Calculations with PBEsol in VASP 6.6.1 have given us the density of states near the Fermi level and substitution energy of 18 point defects in crystals that contain vanadium, which are set out in the table below.

| crystal | crystal structure | defect | DOS within 0.4 eV of the Fermi level (states/eV per atom) | substitution energy (eV) |
|---|---|---|---|---|
| Ta2V3Mn | R-3m | Fe-doped, cell of 24 atoms | 0.728 | -0.047 |
| VB2 | P6/mmm | P-doped, cell of 24 atoms | 0.450 | 3.375 |
| Hf2TiVSi4 | Pm | W-doped, cell of 32 atoms | 0.489 | 0.693 |
| Zr2V3Fe | R-3m | Ti-doped, cell of 24 atoms | 0.981 | 0.009 |
| ZrV2 | cubic Laves | Sc-doped, cell of 24 atoms | 1.795 | 0.722 |
| VC | rock salt | Ti-doped, cell of 32 atoms | 0.536 | -0.777 |
| ZrTiVN3 | P3m1 | P-doped, cell of 24 atoms | 0.466 | 2.360 |
| TiV3O8 | C2/m | Bi-doped, cell of 36 atoms | 0.402 | 4.647 |
| VWN2 | Pmm2 | Mo-doped, cell of 32 atoms | 0.441 | -0.354 |
| VFe2N3 | P3m1 | Mn-doped, cell of 24 atoms | 0.718 | 0.942 |
| TiVSi2 | Cmmm | Hf-doped, cell of 32 atoms | 0.708 | -0.007 |
| VCo4Ni3Si4 | Pm | Al-doped, cell of 24 atoms | 0.755 | 0.646 |
| TaVC2 | I4_1/amd | Mo-doped, cell of 32 atoms | 0.506 | 1.221 |
| Hf2V2SiGe | P4mm | Mo-doped, cell of 24 atoms | 0.441 | 0.183 |
| V3Al | Pm-3n | Cd-doped, cell of 32 atoms | 1.425 | 1.480 |
| Nb2VCN2 | P-6m2 | Sb-doped, cell of 24 atoms | 0.438 | 5.880 |
| VAlC2 | P3m1 | W-doped, +2% biaxial strain in the (0001) plane, cell of 32 atoms | 0.356 | 0.418 |
| TiVCN | R3m | Hf-doped, cell of 28 atoms | 0.424 | 0.306 |

As far as this table shows, the substitution energy and the density of states near the Fermi level vary independently of each other. The mean density of states near the Fermi level of the 3 crystals that contain zirconium is 1.081 states/eV per atom. The crystals that remain have a mean density of states near the Fermi level of 0.588 states/eV per atom. The highest density of states near the Fermi level in the table belongs to Sc-doped ZrV2 (1.795 states/eV per atom), and the lowest to W-doped VAlC2 (0.356 states/eV per atom). All defects considered here are neutral, with energies given for atoms exchanged with the pure elements.